# Crystals that contain thallium and their calculated birefringence, refractive index and mean nearest-neighbour distance

Listed below are the calculated birefringence, refractive index and mean nearest-neighbour distance of 7 crystals that contain thallium. The calculations were done with PBE in the unnamed code. The mean atomic mass is given for reference. It depends only on the formula and was not computed.

| crystal | structure | birefringence, extraordinary less ordinary index | mean atomic mass (u) | long-wavelength refractive index | mean nearest-neighbour distance (Å) |
|---|---|---|---|---|---|
| GaTlF4 | I-4m2 | 0.022 | 58.35 | 1.6 | 1.998 |
| Tl2SnCl6 | Fm-3m | 0.000 | 82.24 | 1.9 | 2.729 |
| LiInTl2F6 | Fm-3m | 0.000 | 64.45 | 1.8 | 2.306 |
| KTlSnF6 | P3m1 | −0.026 | 52.91 | 1.6 | 2.211 |
| RbTlSnF6 | P3m1 | −0.029 | 58.06 | 1.6 | 2.237 |
| Tl2SnF6 | P-3m1 | −0.039 | 71.27 | 1.7 | 2.230 |
| CsTlSnF6 | P3m1 | −0.066 | 63.33 | 1.5 | 2.212 |

Of all entries, Tl2SnCl6 shows the highest refractive index, at 1.9, while CsTlSnF6 shows the lowest refractive index, at 1.5. Looking down the table, one sees that the mean nearest-neighbour distance mostly follows the refractive index: crystals with a higher refractive index usually have a larger mean nearest-neighbour distance. The trend does not hold for GaTlF4 and CsTlSnF6. Although GaTlF4 has the higher refractive index of the two (1.6 against 1.5), its mean nearest-neighbour distance is smaller than that of CsTlSnF6 (1.998 Å against 2.212 Å).